**Table of minimum direct gaps for crystals that contain titanium**

This table lists the minimum direct gaps of 11 crystals that contain titanium, which I calculated with rSCAN in VASP. All structures come from an earlier relaxation with PBE, and I used them as they were. The mean atomic mass is not a result of the calculations. It follows directly from each formula.

```
crystal     structure  mean atomic mass (u)  minimum direct gap (eV)
Ti2Pt2SiGe        R3m                  97.8                     1.41
Ba2TiSnO6        P4mm                  53.7                     3.38
SrCaTi2O6      P4/mmm                  31.9                     2.48
SrCaTi2O6        I4mm                  31.9                     2.39
Ba2TiSnO6      P4/mmm                  53.7                     2.41
Ba2ZrTiO6        P4mm                  51.0                     2.33
Ba2ZrTiO6      P4/mmm                  51.0                     2.65
Ba2TiSnO6       Fm-3m                  53.7                     3.21
TiSiO4           Cmmm                  23.3                     1.45
ZrTiSi2O8          P1                  26.9                     4.61
ZrTiSn2O6        Amm2                  47.3                     1.85
```

I find the largest minimum direct gap for ZrTiSi2O8 (4.61 eV) and the smallest minimum direct gap for Ti2Pt2SiGe (1.41 eV). I could not find a clear link between the mean atomic mass and the minimum direct gap in these data.